All 8 point defects in crystals that contain germanium in the table were run through the unnamed code with PBEsol to obtain their outward shift of the neighbours and maximum shift of a host atom.

```
crystal,crystal structure,defect,mean outward shift of neighbours (Å),max. shift of a host atom (Å)
NiPdGe,P4/nmm,"Pd-on-Ge antisite, cell of 24 atoms",0.1,0.265
TiPdGe,P-62m,"Ge vacancy (next to 6 Pd and 3 Ti), cell of 26 atoms",-0.2,0.327
Si5GeSn2,R3m,"Si-on-Sn antisite (site 2 of 4), cell of 48 atoms",-0.2,0.198
Ge15Sn,P3m1,"Ge vacancy (site 6 of 15), cell of 47 atoms",-0.4,0.531
Ge2TeS,Cm,"Te vacancy, −2% biaxial strain in the (100) plane, cell of 35 atoms",-0.3,1.202
BaLiAgGeSe4,I-4,"Li vacancy, cell of 31 atoms",0.0,0.272
Ca3GeO,Imma,"O vacancy, cell of 29 atoms",0.1,0.088
Si2Ge,Cm,"Si vacancy (site 3 of 8), cell of 23 atoms",-0.2,0.357
```

As a rule, though with exceptions, the outward shift of the neighbours is smaller in crystals whose maximum shift of a host atom is larger. Not every pair follows the tendency. The maximum shift of a host atom of the Li vacancy in BaLiAgGeSe4 is larger than that of the Si-on-Sn antisite in Si5GeSn2 (0.272 Å versus 0.198 Å), while its outward shift of the neighbours of 0.0 Å is larger than the −0.2 Å of the Si-on-Sn antisite in Si5GeSn2. Range of maximum shift of a host atom: from 0.088 Å for the O vacancy in Ca3GeO up to 1.202 Å for the Te vacancy in Ge2TeS.